The ionisation energy and surface energy of 13 films with (110) faces that contain phosphorus fill the table below. None of these numbers is measured. GPAW 26.7.0 computes them all with r2SCAN.

| crystal | crystal structure | film | ionisation energy (eV) | surface energy (J/m²) |
|---|---|---|---|---|
| SrCaPCl(110) | P4/mmm | 12.1 Å | 3.50 | 0.3 |
| AlPO4(110) | C222_1 | 5.1 Å | 8.82 | 0.7 |
| CdSnP2(110) | I-42d | 6.3 Å | 5.49 | 0.7 |
| CdGeP2(110) | I-42d | 6.1 Å | 5.59 | 0.7 |
| AlP(110) | zinc blende | 3.9 Å | 6.29 | 0.8 |
| MgGeP2(110) | I-42d | 6.1 Å | 5.46 | 0.8 |
| GaP(110) | zinc blende | 11.7 Å | 5.60 | 0.9 |
| ZnSiP2(110) | I-42d | 5.7 Å | 5.69 | 1.0 |
| LuPO4(110) | I4_1/amd | 4.8 Å | 7.79 | 1.1 |
| CuPN2(110) | I-42d | 9.3 Å | 5.61 | 1.6 |
| RhPSe(110) | P2_13 | 8.2 Å | 4.65 | 1.8 |
| BP(110) | zinc blende | 11.2 Å | 5.75 | 2.1 |
| TaP(110) | I4_1md | 8.3 Å | 4.03 | 2.4 |

The surface energy ranges from 0.3 J/m² for SrCaPCl(110) up to 2.4 J/m² for TaP(110). The ionisation energy and the surface energy show no clear relation in this table. Similar ionisation energies do not guarantee similar surface energies. CdGeP2(110) has 5.59 eV and 0.7 J/m², while CuPN2(110) has 5.61 eV and 1.6 J/m².